**The density, elastic constant C33 and elastic constant C44 of crystals that contain bismuth**

Here we turn to 13 crystals that contain bismuth, whose density, elastic constant C33 and elastic constant C44 were calculated with MACE-MPA-0. All calculations were made in MACE, and the table below sets out the results.

| crystal | density (g/cm³) | C33 (GPa) | C44 (GPa) |
|---|---|---|---|
| GaFeBi2O6 (R3) | 8.3 | 134 | 38.61 |
| Rb3K3Bi2 (P-6m2) | 3.3 | 21 | 3.65 |
| Li4TaNbVBiO12 (R3) | 5.7 | 196 | 36.64 |
| BaSrBi5Sb (P4/mmm) | 8.7 | 54 | 14.06 |
| In2CdGeBi4 (I-42m) | 6.9 | 36 | 9.97 |
| CuAg2Bi (P3m1) | 9.7 | 83 | 7.53 |
| BiSb7 (R3m) | 6.7 | 38 | 15.50 |
| LaBiTeO2 (I4mm) | 7.8 | 103 | 8.44 |
| TiMnBiAs (P3m1) | 8.0 | 91 | 68.78 |
| LaAl2BiO6 (P-3m1) | 6.2 | 280 | 106.09 |
| Mg4Bi2O (I4/mmm) | 6.2 | 83 | 22.03 |
| Mn3Cr3Bi2 (P-6m2) | 9.2 | 145 | 38.51 |
| PdPtBiSb (P3m1) | 11.7 | 163 | 25.09 |

Crystals with a higher elastic constant C33 tend to have a higher elastic constant C44 as well, though the rule is not without exceptions. Compare PdPtBiSb with TiMnBiAs. The elastic constant C33 is 163 GPa for PdPtBiSb and 91 GPa for TiMnBiAs, so that of PdPtBiSb is higher. Even so, the elastic constant C44 of PdPtBiSb, 25.09 GPa, is lower than that of TiMnBiAs, 68.78 GPa. Of all the crystals in the table, LaAl2BiO6 has the highest elastic constant C44, 106.09 GPa, and Rb3K3Bi2 the lowest, 3.65 GPa.